For 12 crystals that contain tin, we calculated the Young's modulus, elastic constant C12 and elastic constant C13 with SevenNet-l3i5, using SevenNet, and the results are collected in the table below.

```
crystal     structure  Young's modulus (GPa)  C12 (GPa)  C13 (GPa)
Mn3Co3Sn2        P4mm                  126.4       -1.3         12
Li4Cd2SnPb       R-3m                   20.2       25.3         21
Sr2MnSnO6       P-3m1                   49.3       36.4         23
CdSn2S3         P-3m1                   45.1       53.5         51
Li2SnTeO6          R3                  195.1       59.7         79
Sn3N4            P31c                  111.3       81.3         74
Si2GeSnC2        P3m1                   90.0       86.5         78
Ni2AgSn2         P3m1                   76.4       91.0         71
La2SnPbO6         R-3                   99.6       91.5         45
BaHf2SnO6      P4/mmm                  202.2       92.6         86
SiSnC2         P6_3mc                  227.6      113.3         65
Sc2CdSnO6       P-6m2                   80.1      179.1         93
```

Among these crystals, Sc2CdSnO6 has the highest elastic constant C13 at 93 GPa, while Mn3Co3Sn2 has the lowest at 12 GPa. There is a broad tendency for the elastic constant C13 to be higher in crystals whose elastic constant C12 is higher. An exception is La2SnPbO6: its elastic constant C12 is higher than that of Li2SnTeO6 (91.5 GPa against 59.7 GPa), yet its elastic constant C13 is lower (45 GPa against 79 GPa). The comparison of SiSnC2 with Si2GeSnC2 departs from the tendency as well, since SiSnC2 has the higher elastic constant C12, 113.3 GPa compared with 86.5 GPa, while its elastic constant C13 is lower, at 65 GPa against 78 GPa.